The table below listed the minimum direct gap and volume per atom of 9 crystals that contain fluorine, all calculated with PBE+D3(BJ) in VASP.

| crystal | minimum direct gap (eV) | volume per atom (Å³) |
|---|---|---|
| HgIF (P-4m2) | 0.6 | 26.8 |
| BaSnF4 (P4/nmm) | 3.6 | 17.6 |
| SrPbF4 (P4/nmm) | 4.2 | 16.6 |
| KNaF2 (R-3m) | 6.1 | 15.6 |
| TaSbF8 (C2/m) | 1.2 | 15.0 |
| LiInNF (R3m) | 0.9 | 12.8 |
| ZrHfF8 (P2) | 5.7 | 12.4 |
| MgF2 (rutile) | 7.0 | 11.0 |
| H6CNF (R3m) | 6.6 | 8.3 |

Of all entries, HgIF had the largest volume per atom (26.8 Å³) and H6CNF the smallest volume per atom (8.3 Å³). The table showed a tendency for the volume per atom to be smaller in crystals whose minimum direct gap was larger. Comparing SrPbF4 with LiInNF gave a counterexample. The minimum direct gap of SrPbF4, 4.2 eV, was larger than that of LiInNF, 0.9 eV, whereas its volume per atom, 16.6 Å³, was larger than the 12.8 Å³ found for LiInNF.